# Table of estimated Vickers hardness and density for crystals that contain arsenic

For 8 crystals that contain arsenic, estimated Vickers hardness and density as calculated with r2SCAN+rVV10 using VASP.

```
crystal            estimated Vickers hardness (GPa)  density (g/cm³)
InAs (Pa-3)                                       5            6.112
GaIn3As4 (Pmm2)                                   5            5.552
GaIn3As4 (P-43m)                                  5            5.554
In4AsP3 (P-43m)                                   5            4.981
AlGa2SbAs2 (P3m1)                                 6            4.937
Al3SbAs2 (I-4m2)                                  6            3.933
Al2In2AsP3 (Pm)                                   6            4.003
Ga3AsP2 (P3m1)                                    8            4.586
```

On the whole, the higher the density, the lower the estimated Vickers hardness. Ga3AsP2 and Al3SbAs2 go against this. Ga3AsP2 has the higher density (4.586 g/cm³ against 3.933 g/cm³) but a higher estimated Vickers hardness (8 GPa against 6 GPa). Density is highest for InAs (6.112 g/cm³) and lowest for Al3SbAs2 (3.933 g/cm³). Averaged over the 3 crystals that contain aluminium, density is 4.291 g/cm³. The remaining crystals average 5.357 g/cm³.